## Crystals of space group Imm2 that contain boron: density and volume per atom

Using VASP, the density and volume per atom were calculated at the PBE level for 8 crystals of space group Imm2 that contain boron, and the values are summarised in the following table. Unlike the other columns, the mean atomic mass is obtained from the formula rather than from the calculations.

<table>
<tr><th>crystal</th><th>density (g/cm³)</th><th>volume per atom (Å³)</th><th>mean atomic mass (u)</th></tr>
<tr><td>B</td><td>1.99</td><td>9.0</td><td>11</td></tr>
<tr><td>Al2BN3</td><td>3.29</td><td>9.0</td><td>18</td></tr>
<tr><td>B3As2N</td><td>4.95</td><td>11.0</td><td>33</td></tr>
<tr><td>Si2SnB3</td><td>3.90</td><td>14.7</td><td>35</td></tr>
<tr><td>BAs</td><td>5.09</td><td>14.0</td><td>43</td></tr>
<tr><td>Al3BSb2</td><td>3.94</td><td>23.6</td><td>56</td></tr>
<tr><td>B3Sb2As</td><td>5.76</td><td>16.9</td><td>58</td></tr>
<tr><td>In2BAs3</td><td>5.48</td><td>23.5</td><td>78</td></tr>
</table>

In general, the density tends to be higher where the mean atomic mass is higher. Si2SnB3 and B3As2N depart from this pattern: with 35 u against 33 u, Si2SnB3 has the higher mean atomic mass, yet its density of 3.90 g/cm³ is lower than the 4.95 g/cm³ found for B3As2N. The lower density of Si2SnB3 compared with B3As2N, despite its heavier atoms, is explained by its volume per atom: 14.7 Å³ as opposed to 11.0 Å³.